# Minimum direct gap and electron affinity of sheets that contain tin

Each row of the table is one of 7 sheets that contain tin. The columns give the minimum direct gap and electron affinity from r2SCAN+rVV10 calculations. VASP was used for all of them. The atomic positions and cells had already been relaxed with PBE+D3(BJ).

```
crystal           form  minimum direct gap (eV)  electron affinity (eV)
PtSnS4    single layer                    1.969                   4.961
SnPbO2        4 layers                    1.796                   2.507
MgSn2O3       2 layers                    1.772                   3.242
Pt2SnSe6  single layer                    1.559                   4.532
SiSn3S8       2 layers                    1.518                   5.357
SnSe2         3 layers                    1.185                   5.336
TiSnSe4   single layer                    0.538                   5.397
```

A larger electron affinity usually means a smaller minimum direct gap in this table. The link is a tendency, not an exact one. PtSnS4 and MgSn2O3 do not fit the tendency. PtSnS4 has a larger electron affinity (4.961 eV, against 3.242 eV for MgSn2O3). Its minimum direct gap is larger all the same (1.969 eV, against 1.772 eV). Split the table into two groups. The 3 crystals that contain selenium average 1.094 eV in minimum direct gap. The rest average 1.764 eV. Of all crystals in the table, PtSnS4 has the largest minimum direct gap, at 1.969 eV. The smallest minimum direct gap belongs to TiSnSe4, at 0.538 eV.